# Calculated volume per atom, minimum optical phonon frequency and maximum zone-centre phonon frequency without LO shift for crystals of three elements

The table below gives the volume per atom, minimum optical phonon frequency and maximum zone-centre phonon frequency without LO shift of 7 crystals of three elements, calculated with r2SCAN in VASP 6.6.1.

```
crystal  structure  volume per atom (Å³)  min. optical phonon at Γ (cm⁻¹)  max. phonon at Γ, no LO shift (cm⁻¹)
Hg4Te3S       Pmm2                33.030                            10.68                                 224.5
Sc3SnB       Pm-3m                20.153                           125.41                                 481.7
AgAu2Pt      F-43m                16.950                            84.23                                 153.4
TaAl6W      P4/mmm                15.244                           108.72                                 378.8
BaSiF6        R-3m                12.993                           -35.89                                 725.8
YPO4      I4_1/amd                11.933                           122.43                                1040.2
GaBN2         P3m1                 8.634                           270.41                                1055.5
```

Of all entries, GaBN2 shows the smallest volume per atom, 8.634 Å³, while Hg4Te3S shows the largest, 33.030 Å³. Crystals with a higher maximum zone-centre phonon frequency without LO shift tend to have a smaller volume per atom. Compare Hg4Te3S with AgAu2Pt: the maximum zone-centre phonon frequency without LO shift is 224.5 cm⁻¹ for Hg4Te3S and 153.4 cm⁻¹ for AgAu2Pt, so Hg4Te3S has the higher maximum zone-centre phonon frequency without LO shift. Its volume per atom, however, is larger, 33.030 Å³ against 16.950 Å³. A negative entry among these phonon frequencies marks an imaginary frequency. Where one appears, the structure is not stable in the form shown.